Results for crystals that contain selenium: volume per atom and shear modulus

For 8 crystals that contain selenium, the volume per atom and shear modulus were calculated with LDA, using CP2K 2026.2. The values are collected below.

| crystal | volume per atom (Å³) | shear modulus (GPa) |
|---|---|---|
| Zn4TeSe3 (Pmm2) | 23.127 | 29.80 |
| Mo2TeSe2S (R3m) | 20.118 | 37.09 |
| GeSn2Te3Se (Cm) | 28.836 | 15.88 |
| Al4Se3S (P3m1) | 23.235 | 18.69 |
| Cd2SeS (R-3m) | 20.688 | 36.11 |
| Ga2TeSe (R3m) | 26.329 | 17.78 |
| Mg2HgSeS2 (P3m1) | 24.319 | 16.59 |
| Cd4TeSeS2 (Pm) | 27.215 | 17.01 |

Sorting by shear modulus roughly sorts by volume per atom as well, but in the opposite direction. Ga2TeSe and Mg2HgSeS2 go the other way. Although the shear modulus of Ga2TeSe is higher (17.78 GPa versus 16.59 GPa), its volume per atom of 26.329 Å³ is larger than the 24.319 Å³ found for Mg2HgSeS2. The volume per atom ranges from 20.118 Å³ for Mo2TeSe2S up to 28.836 Å³ for GeSn2Te3Se. LDA usually gives volumes slightly smaller than measured, and so densities slightly too high.